**Point defects in crystals that contain platinum: distance to the site's neighbours, change in volume per atom and density of states near the Fermi level**

For 17 point defects in crystals that contain platinum, I calculated the distance to the site's neighbours, change in volume per atom and density of states near the Fermi level with PBEsol in VASP. The results are in the table below.

```
crystal     crystal structure                      defect  mean distance to neighbours (Å)  change in volume (%)  DOS within 0.4 eV of the Fermi level (states/eV per atom)
PdPt3Si3Ge                 Pm                    16.7% Ga                            2.664                   0.4                                                       0.23
PtBiTe                  P2_13  Cl-doped, cell of 24 atoms                            2.808                  -0.4                                                       0.43
CoNiPt                   P3m1                    11.1% Cu                            2.593                   0.2                                                       1.17
La3Pt3Bi4               I-43d                    16.7% Hf                            3.262                  -2.1                                                       0.71
PtIr                     Pmmn  Au-doped, cell of 32 atoms                            2.772                   0.4                                                       1.16
Pt2SiGe                Pmn2_1                      25% Ga                            2.667                  -0.6                                                       0.23
Al3NiPtRh                Amm2  Au-doped, cell of 24 atoms                            2.660                   2.5                                                       0.41
CoPtO2                   R-3m  As-doped, cell of 28 atoms                            1.952                   3.1                                                       0.46
Ni3PtSi3Ge                 Pm                    16.7% Pd                            2.581                   2.9                                                       0.29
PdPtGe                  P-62m  Ga-doped, cell of 27 atoms                            2.626                  -0.1                                                       0.27
YZnPt                    I4mm                    11.1% Cu                            3.101                  -0.5                                                       0.40
PdPt3Si4                   Pm  Zn-doped, cell of 32 atoms                            2.656                   0.1                                                       0.27
PtIrO4                   Cmmm   F-doped, cell of 24 atoms                            2.075                   1.3                                                       0.55
PdPtSi                  I-4m2  Co-doped, cell of 24 atoms                            2.357                  -1.5                                                       0.37
AlPt3                  P4/mbm  Ni-doped, cell of 32 atoms                            2.674                  -1.0                                                       0.55
CdPt3              Cu3Au type  As-doped, cell of 32 atoms                            2.788                  -0.4                                                       0.76
In2Pt8As               P4/mmm  Pb-doped, cell of 44 atoms                            2.870                   0.5                                                       0.44
```

The distance to the site's neighbours is 2.593 Å for CoNiPt with 11.1% Cu and 2.581 Å for Ni3PtSi3Ge with 16.7% Pd, practically the same. The density of states near the Fermi level, by contrast, is 1.17 states/eV per atom and 0.29 states/eV per atom respectively. I see no clear relation between the distance to the site's neighbours and the density of states near the Fermi level in this table.